# Distance to the site's neighbours and change in volume per atom of point defects in crystals that contain iron

The table lists the distance to the site's neighbours and change in volume per atom of 9 point defects in crystals that contain iron, calculated with MACE-MPA-0 in MACE.

| crystal | crystal structure | defect | mean distance to neighbours (Å) | change in volume (%) |
|---|---|---|---|---|
| Fe3CoB4 | Amm2 | Ni-doped, cell of 24 atoms | 2.141 | −0.1 |
| Fe2CoNiB4 | Pm | 6.25% Al | 2.270 | 4.0 |
| Fe2MoB4 | Immm | Nb-doped, cell of 35 atoms | 2.387 | 0.8 |
| V2MnFe | P4/mmm | 12.5% Cr | 2.489 | 0.5 |
| Fe3Ge | P6_3/mmc | 8.33% Ni | 2.572 | −0.1 |
| Fe5Ni4Pt | P2/m | 12.5% Cu | 2.590 | 0.5 |
| FeSb3 | Im-3 | Sn-doped, cell of 32 atoms | 2.603 | 0.1 |
| Fe5CoRh4 | P4/m | 10% Pt | 2.690 | 1.4 |
| FePd | R-3m | 12.5% Ag | 2.729 | 0.8 |

Averaged over the 3 crystals that contain cobalt, the change in volume per atom was 1.8 %. For the remaining crystals the mean was 0.4 %. No clear relation between distance to the site's neighbours and change in volume per atom was seen in this table.